Below you'll find defect formation energy and maximum shift of a host atom of 7 oxygen interstitials, as calculated with PBE in SIESTA.

```
crystal    crystal structure                            defect  defect formation energy (eV)  max. shift of a host atom (Å)
MgAlInO4                 R3m  O interstitial, cell of 29 atoms                           1.8                           0.84
SiSn3O8                 Cmmm  O interstitial, cell of 25 atoms                           1.8                           0.91
LiH2BrO                 Cmcm  O interstitial, cell of 41 atoms                           0.5                           0.53
Zn2CdSeS2               P3m1  O interstitial, cell of 25 atoms                          -0.2                           0.66
PbS                rock salt  O interstitial, cell of 33 atoms                          -0.2                           0.55
AlIn3P4                P-4m2  O interstitial, cell of 33 atoms                          -2.1                           0.53
Na6HgSb                P-6m2  O interstitial, cell of 25 atoms                          -3.8                           0.31
```

There is a tendency for maximum shift of a host atom and defect formation energy to rise together: where the maximum shift of a host atom is larger, the defect formation energy is usually higher too. Against the tendency, the O interstitial in Zn2CdSeS2 and the O interstitial in LiH2BrO stand the other way round in defect formation energy: the O interstitial in Zn2CdSeS2 has the larger maximum shift of a host atom (0.66 Å vs. 0.53 Å), but a defect formation energy of -0.2 eV, which is lower than 0.5 eV. The 3 crystals that contain oxygen have a mean defect formation energy of 1.4 eV, the others one of -1.6 eV.